## Calculated elastic constant C12, minimum optical phonon frequency, volume per atom and Debye temperature of crystals of space group P4/mmm that contain gallium

The table lists the elastic constant C12, minimum optical phonon frequency, volume per atom and Debye temperature of 7 crystals of space group P4/mmm that contain gallium. We calculate all values with MACE-MPA-0 in MACE.

```
crystal    C12 (GPa)  min. optical phonon at Γ (cm⁻¹)  volume per atom (Å³)  elastic Debye temperature (K)
NaEuGa6           26                           −27.27                  20.6                            231
Ti2AlGa           51                           142.73                  15.9                            495
Ga2Fe             52                            95.64                  14.8                            327
Sr2GaAgO4         54                            56.80                  15.9                            328
RbHf2GaO6         81                            34.83                  14.8                            449
Al2GaCo3         137                           139.37                  11.7                            556
GaCo4Ni3         172                           124.28                  11.3                            460
```

A larger volume per atom mostly goes with a lower elastic constant C12 in this set. One exception is Sr2GaAgO4: its volume per atom is larger than that of Ga2Fe (15.9 Å³ against 14.8 Å³), yet its elastic constant C12 is higher (54 GPa against 52 GPa). The table spans elastic constant C12 values between 26 GPa, for NaEuGa6, and 172 GPa, for GaCo4Ni3. In this table, a negative frequency denotes an imaginary mode, and an imaginary mode shows that the structure is not stable in this form.